**Density and formation energy of crystals of two elements**

Below, the density and formation energy of 15 crystals of two elements are shown. These values were obtained from SevenNet-l3i5 calculations in SevenNet.

| crystal | density (g/cm³) | formation energy (eV/atom) |
|---|---|---|
| GeO2 (P4_32_12) | 3.66 | -1.6137 |
| Zr3O (P6_322) | 6.61 | -1.3700 |
| SiC (P4_2/mnm) | 3.03 | -0.2222 |
| MoGe2 (Pnma) | 8.30 | -0.1769 |
| NbP (zinc blende) | 4.79 | -0.1395 |
| CaC2 (I4/mmm) | 2.19 | -0.0677 |
| Ag2Se (antifluorite) | 7.23 | -0.0525 |
| IrRu (P4/mmm) | 17.04 | -0.0190 |
| Ge7Sn (Pmm2) | 5.20 | 0.0103 |
| Co7Ru (Amm2) | 9.35 | 0.0486 |
| Mn3Sn (P6_3/mmc) | 8.26 | 0.1137 |
| Al2Si (CdI2 type) | 2.90 | 0.1172 |
| Si5Ge (Cmc2_1) | 2.61 | 0.1195 |
| WSe3 (ReO3 type) | 5.71 | 0.4311 |
| Al2W (antifluorite) | 7.00 | 0.7942 |

At the top of the range in density stands IrRu, with 17.04 g/cm³. At the bottom stands CaC2, with 2.19 g/cm³. In this table, no clear relation is seen between density and formation energy. A mean density of 2.85 g/cm³ is obtained for the 3 crystals that contain silicon. The remaining crystals give 7.11 g/cm³.